## Results for crystals that contain sulfur: density and volume per atom

For 6 crystals that contain sulfur, the density and volume per atom were calculated with PBE using the unnamed code and are given below. Mean atomic masses follow from the composition and are not outputs of the calculations.

```
crystal          density (g/cm³)  volume per atom (Å³)  mean atomic mass (u)
BeS (P4_322)                2.33                  14.7                    21
C2S3 (P2_1/c)               1.58                  25.3                    24
BeS (P4_12_12)              2.34                  14.6                    21
Zn3CuS4 (P-43m)             4.12                  19.6                    48
MgSI (P4/mmm)               2.61                  38.9                    61
Sn3PbS4 (Cmmm)              5.62                  25.6                    86
```

Sn3PbS4 has the highest density in the table at 5.62 g/cm³, while C2S3 has the lowest at 1.58 g/cm³. In most cases, the mean atomic mass is higher where the density is higher.

The trend does not hold for BeS (P4_12_12) and C2S3. Although the density of BeS (P4_12_12) is higher (2.34 g/cm³ versus 1.58 g/cm³), its mean atomic mass, 21 u, is lower than that of C2S3, 24 u. Although the atoms of C2S3 are heavier than those of BeS (P4_12_12), each takes up more volume (25.3 Å³ against 14.6 Å³), and this accounts for the lower density of C2S3. PBE usually gives volumes slightly larger than measured ones, and hence densities slightly too low.